## Values of shear modulus and elastic constant C11 obtained for crystals that contain magnesium

Using UPET 0.3.1 with PET-OMAD-S, the shear modulus and elastic constant C11 were computed for 17 crystals that contain magnesium. The table below summarises the results.

```
crystal                shear modulus (GPa)  C11 (GPa)
Li2MgPb (Heusler)                    14.36      32.86
Li2MgCd (F-43m)                      14.89      38.65
LiMg (WC type)                       12.06      43.69
Mg3Cu3Bi4 (P-43m)                     3.58      49.17
MgAgBi (half-Heusler)                14.44      63.25
Mg3Cu3Sb4 (P-43m)                     7.22      64.90
Mg2TeS (R3m)                         13.28      65.14
CaMg14Ta (P-6m2)                     19.96      67.42
BaMg2Sb2 (P-3m1)                     23.75      68.53
Mg3Hg4Se5S2 (R3m)                    13.20      72.31
MgZn4Te5 (R3m)                       19.63      76.15
MgZnSe2 (R3m)                        18.88      82.54
MgAlSi (P4/nmm)                      19.31      89.27
MgHfSb2 (R-3m)                       20.64      93.45
Mg2CdPt (P6_3/mmc)                   19.58     125.38
MgIn2GeN4 (I-4)                      64.83     190.63
Mg3ZnSn2O8 (R-3m)                    79.22     272.19
```

A higher elastic constant C11 was usually found in the crystals whose shear modulus was higher. Compared with Mg3Cu3Sb4, Li2MgPb had a higher shear modulus, 14.36 GPa against 7.22 GPa, and yet a lower elastic constant C11, 32.86 GPa against 64.90 GPa, contrary to the tendency. The highest elastic constant C11 in the table was that of Mg3ZnSn2O8 (272.19 GPa), and the lowest was that of Li2MgPb (32.86 GPa). A mean elastic constant C11 of 143.63 GPa was found for the 3 crystals that contain zinc, against 76.05 GPa for the rest.

It should be kept in mind that calculations of this kind did not establish that each crystal could be prepared, and some existed only in theory.